**Crystals of space group P-3m1, calculated volume per atom and density**

The table below lists the volume per atom and density of 10 crystals of space group P-3m1, calculated with r2SCAN in VASP. Unlike the other columns, the mean atomic mass came directly from the composition.

```
crystal,volume per atom (Å³),density (g/cm³),mean atomic mass (u)
Ge2PbS3,21.785,5.7,75
ZrTa2C3,11.713,11.6,82
GeSn2Se3,25.361,6.0,91
MgZn2O3,9.602,5.9,34
MgB2C2,7.359,3.2,14
Ba3NbSn2O9,14.646,6.7,59
Sr3Sc2HfO9,13.919,5.4,45
Hg2PdPt3Te6,25.322,10.2,155
Rb2PtGe2,42.018,4.0,102
Ti3V3Al2C4,11.708,4.7,33
```

Crystals with a higher mean atomic mass generally had a larger volume per atom as well. ZrTa2C3 and Ba3NbSn2O9 went against this trend. ZrTa2C3 had the higher mean atomic mass of the two (82 u against 59 u), yet its volume per atom was smaller: 11.713 Å³ against 14.646 Å³. Whether each of these crystals could be synthesised was outside what the calculations showed. Some had been proposed only on paper.